Calculated volume per atom, Young's modulus and Poisson's ratio for crystals that contain tellurium

Each row of the table is one of 12 crystals that contain tellurium, and the columns give the volume per atom, Young's modulus and Poisson's ratio. These numbers were not measured but calculated, with PET-OMAD-S in UPET.

<table>
<tr><th>crystal</th><th>volume per atom (Å³)</th><th>Young's modulus (GPa)</th><th>Poisson's ratio</th></tr>
<tr><td>CaAgTeF (P4/nmm)</td><td>20.123</td><td>60.61</td><td>0.325</td></tr>
<tr><td>CdPtTeSe (P4/mmm)</td><td>21.677</td><td>76.93</td><td>0.368</td></tr>
<tr><td>Zn4TeSe3 (P-43m)</td><td>23.744</td><td>69.87</td><td>0.300</td></tr>
<tr><td>Hg5Te4Se (I4/mmm)</td><td>26.301</td><td>44.88</td><td>0.358</td></tr>
<tr><td>Ga2TeSeS (Cc)</td><td>26.645</td><td>43.37</td><td>0.185</td></tr>
<tr><td>ZnGa2Te4 (I-4)</td><td>29.530</td><td>51.18</td><td>0.240</td></tr>
<tr><td>LiGa2AgTe4 (I-4)</td><td>29.557</td><td>40.20</td><td>0.315</td></tr>
<tr><td>Ag6AsPTe8 (Pm)</td><td>29.915</td><td>28.59</td><td>0.385</td></tr>
<tr><td>Zn3CdHgTe5 (Cc)</td><td>30.404</td><td>48.09</td><td>0.320</td></tr>
<tr><td>Cd2Hg2Te2SeS (Pmm2)</td><td>30.423</td><td>34.39</td><td>0.376</td></tr>
<tr><td>ZnIn2Te4 (I-4)</td><td>32.629</td><td>41.13</td><td>0.272</td></tr>
<tr><td>MgTe (wurtzite)</td><td>33.337</td><td>31.25</td><td>0.356</td></tr>
</table>

Among these crystals, the volume per atom is largest for MgTe, where it reaches 33.337 Å³. It is smallest for CaAgTeF, at 20.123 Å³. As a rule, crystals with a larger volume per atom have a lower Young's modulus, though the rule does not hold in every case.

ZnIn2Te4 does not follow this pattern. Its volume per atom of 32.629 Å³ is larger than the 29.915 Å³ of Ag6AsPTe8, yet its Young's modulus, 41.13 GPa, is higher than that of Ag6AsPTe8 (28.59 GPa). Looking only at the volume per atom, we could hardly tell ZnGa2Te4 (29.530 Å³) from Ag6AsPTe8 (29.915 Å³). Their Young's modulus, however, is clearly different, with 51.18 GPa for ZnGa2Te4 and 28.59 GPa for Ag6AsPTe8.